### Ionisation energy and band gap of films that contain tantalum

The ionisation energy and band gap shown below were not measured but calculated, with HSE06 in VASP, for 11 films that contain tantalum. It is important to know that the atomic positions and cell shapes came from an earlier relaxation with PBEsol.

| crystal | crystal structure | film | ionisation energy (eV) | band gap (eV) |
|---|---|---|---|---|
| TaNbAs2(010) | Imm2 | 3.4 Å | 5.139 | 0.3 |
| TaBiTe4(100) | Pmn2_1 | 7.7 Å | 5.155 | 1.0 |
| TaCuS3(001) | Pnma | 5.8 Å | 6.098 | 1.3 |
| Ta2FeO6(100) | P4_2/mnm | 4.8 Å | 6.635 | 2.1 |
| LaTaO4(001) | P2_1/c | 11.5 Å | 6.674 | 5.4 |
| TaNbO5(010) | Cm | 9.6 Å | 7.209 | 3.5 |
| NaTaO3(001) | Pnma | 10.9 Å | 7.433 | 4.4 |
| TaVO5(010) | P2_1/m | 7.4 Å | 7.680 | 3.1 |
| LiTaO3(11-20) | R3c | 10.3 Å | 7.903 | 5.0 |
| LaTaSi2O8(100) | I-4m2 | 10.3 Å | 8.072 | 4.6 |
| Ta2O5(001) | C2/c | 13.4 Å | 9.547 | 4.1 |

Of all the crystals listed, Ta2O5(001) has the highest ionisation energy (9.547 eV) and TaNbAs2(010) the lowest (5.139 eV). There is a clear trend between the ionisation energy and the band gap. On the whole, the crystals with a higher ionisation energy also show a larger band gap. Not every pair follows the trend, however. Ta2O5(001) has a higher ionisation energy than LaTaO4(001), with 9.547 eV compared with 6.674 eV, but its band gap of 4.1 eV is smaller than the 5.4 eV of LaTaO4(001). Ta2FeO6(100) and LaTaO4(001) are close in ionisation energy, at 6.635 eV and 6.674 eV, but they differ clearly in band gap, which is 2.1 eV for Ta2FeO6(100) and 5.4 eV for LaTaO4(001).